All 13 films with (101) faces in the table were calculated in GPAW 26.7.0 with PBE, and the surface energy and work function given are the resulting values.

| crystal | crystal structure | film | surface energy (J/m²) | work function (eV) |
|---|---|---|---|---|
| TiMo5(101) | P4/mmm | 6.0 Å | 3.094 | 3.82 |
| NbNiSi(101) | P4_2/mmc | 6.6 Å | 1.609 | 3.49 |
| CuRh2(101) | I4/mcm | 7.3 Å | 1.181 | 4.53 |
| RhPb2(101) | I4/mcm | 8.9 Å | 0.532 | 3.99 |
| CoSn2(101) | I4/mcm | 8.3 Å | 0.724 | 4.26 |
| NiRuSi4(101) | P4/mmm | 12.8 Å | 0.966 | 4.97 |
| SrCo2As2(101) | I4/mmm | 11.1 Å | 0.911 | 4.22 |
| LaCo2Ge2(101) | I4/mmm | 3.8 Å | 1.337 | 4.21 |
| In2Ni(101) | I4/mcm | 8.4 Å | 0.685 | 4.23 |
| CrSb2(101) | I4/mcm | 10.8 Å | 0.597 | 4.35 |
| CoPt(101) | P4/mmm | 6.5 Å | 1.692 | 5.14 |
| Na2Au(101) | I4/mcm | 11.2 Å | 0.336 | 2.81 |
| TiH2(101) | I4/mmm | 7.6 Å | 1.275 | 4.12 |

The work function ranges from 2.81 eV for Na2Au(101) up to 5.14 eV for CoPt(101). The table shows no clear relationship between the work function and the surface energy.